# Density of states near the Fermi level and work function calculated for films with (001) faces

Using SIESTA 5.4.2, we computed the density of states near the Fermi level and work function of 9 films with (001) faces at the PBEsol level. The results are listed in the table.

```
crystal         crystal structure                     film  DOS within 0.2 eV of the Fermi level (states/eV per atom)  work function (eV)
Ta2NiPtB4(001)                  –   8 Å, Pt at the surface                                                        0.4                 5.2
CoCuAg(001)                     –  11 Å, Ag at the surface                                                        0.8                 4.8
FeB(001)                     Pnma                    9.9 Å                                                        0.7                 4.7
CrB(001)                        –   9 Å, Cr at the surface                                                        0.7                 4.7
Co2Si(001)                   Pnma                   13.9 Å                                                        1.0                 4.5
VNi2(001)                    Immm                   11.1 Å                                                        1.2                 4.5
Pd4Si3Ge(001)                   –  12 Å, Ge at the surface                                                        0.4                 4.4
Zr2Cu(001)                      –  11 Å, Zr at the surface                                                        1.6                 3.2
HfN(001)                rock salt                   11.2 Å                                                        0.3                 2.1
```

Values of the density of states near the Fermi level span the interval between 0.3 states/eV per atom, found for HfN(001), and 1.6 states/eV per atom, found for Zr2Cu(001). The work function does not follow the density of states near the Fermi level in any clear way across the table.